Table of mean nearest-neighbour distance and density for crystals that contain zirconium

This log entry collects the mean nearest-neighbour distance and density of 11 crystals that contain zirconium, calculated at the PBEsol level in VASP 6.6.1. Unlike the other columns, the mean atomic mass was not obtained from the calculations. It follows from the formula.

```
crystal     structure  mean atomic mass (u)  mean nearest-neighbour distance (Å)  density (g/cm³)
Zr2Hf4CN5          Cm                    82                               2.2419           11.626
Zr2HfN3          Cmmm                    67                               2.2547            9.574
Zr5WN6           C2/m                    60                               2.2334            8.745
ZrSnO4           Pmmn                    46                               2.0499            6.702
ZrNbC2           P3m1                    52                               2.1484            6.337
BaSrZrSnO6        I-4                    53                               2.1947            6.335
BaZrSe3          Pnma                    93                               2.7601            5.845
ZrTi7N8          C2/m                    34                               2.0911            5.791
ZrTeO           P-4m2                    78                               2.3718            5.637
Mg4ZrHfO8        C2/m                    35                               2.0307            5.016
ZrMoS4           Cmmm                    53                               2.4046            4.308
```

Of all entries, BaZrSe3 comes out with the largest mean nearest-neighbour distance (2.7601 Å) and Mg4ZrHfO8 with the smallest mean nearest-neighbour distance (2.0307 Å). On the whole, mean atomic mass and mean nearest-neighbour distance rise together. Where the mean atomic mass is higher, the mean nearest-neighbour distance is mostly larger too. Not every pair follows the tendency. The mean atomic mass of Zr2Hf4CN5 is higher than that of ZrMoS4 (82 u versus 53 u), while its mean nearest-neighbour distance of 2.2419 Å is smaller than the 2.4046 Å of ZrMoS4. Calculations of this type leave open whether all these crystals can be made, and a number of them exist only on paper.